## Crystals that contain lead: band gap, effective electron mass and effective hole mass

In this section we turn to 8 crystals that contain lead, whose band gap, effective electron mass and effective hole mass were calculated with rev-vdW-DF2 using CP2K and are set out in the table below. Of the quantities in the table, only the mean atomic mass is not a calculated result, being given by the formula of each crystal.

```
crystal,band gap (eV),electron mass (mₑ),mean atomic mass (u),hole mass (mₑ)
K2Pb2SbP (P3m1),0.41,0.3,108,0.27
Pb8Te4SeS3 (R-3m),0.53,0.1,146,0.12
GePbSeS (Pm),0.62,0.3,98,0.30
CdPb4Te4Se (R3m),0.62,0.2,153,0.26
Ag2PbPI (P3m1),0.71,0.2,116,0.36
CdPbS2 (P-4m2),1.02,0.4,96,0.81
Mg3PbSe4 (P-43m),1.15,0.4,74,0.71
PbSb2O6 (P-31m),1.52,0.4,61,0.70
```

The band gaps range from 0.41 eV for K2Pb2SbP up to 1.52 eV for PbSb2O6. The band gap broadly follows the effective hole mass, so that crystals whose effective hole mass is larger tend to have a band gap that is larger too. Compare CdPbS2 and PbSb2O6. Although the effective hole mass of CdPbS2 is larger (0.81 mₑ against 0.70 mₑ), its band gap (1.02 eV) is smaller than the 1.52 eV of PbSb2O6.

Whether all of these crystals can be made is not something these calculations can tell, and several of them are known only on paper.